Results for point defects in crystals that contain niobium: maximum atomic spin moment and maximum gap near the Fermi level

The table lists the maximum atomic spin moment and maximum gap near the Fermi level of 13 point defects in crystals that contain niobium, calculated with PBEsol in VASP. The structures used here come from an earlier relaxation with PBE.

```
crystal      crystal structure                                                    defect  max. spin moment of an atom (μB)  max. gap near the Fermi level (eV)
K2TaNbO6                P4/mmm                                Ru-doped, cell of 40 atoms                              1.73                               0.835
LaYNb2O8                    C2                Nb vacancy (site 2 of 2), cell of 23 atoms                              0.86                               3.071
CaZrNb2O8                   C2                Nb vacancy (site 1 of 2), cell of 23 atoms                              0.85                               2.113
Li2TaNbO6                   R3                              Nb vacancy, cell of 39 atoms                              0.82                               2.178
NaLiNbSbO6                  R3                                Mo-doped, cell of 40 atoms                              0.61                               2.126
TaNbAl2N4O2                 P1                Al vacancy (site 1 of 2), cell of 29 atoms                              0.58                               2.441
Nb2O5                     C2/c                                 N-doped, cell of 28 atoms                              0.48                               1.424
Na2TaNbO6                   R3                                 N-doped, cell of 30 atoms                              0.46                               1.558
TaNb2BiO10                Amm2                                Hf-doped, cell of 28 atoms                              0.17                               1.091
Li16Nb2N8O                 R-3  Li vacancy (next to 6 Li, 3 N and 1 O), cell of 26 atoms                              0.14                               3.499
Rb3NbO8                  I-42m                Rb vacancy (8-fold site), cell of 23 atoms                              0.10                               2.590
LiNbO3                     R3c                              Li vacancy, cell of 39 atoms                              0.09                               3.245
Li2NbBiO6                  R-3                                Sn-doped, cell of 40 atoms                              0.08                               1.090
```

The maximum gap near the Fermi level does not rise or fall with the maximum atomic spin moment in any consistent manner here.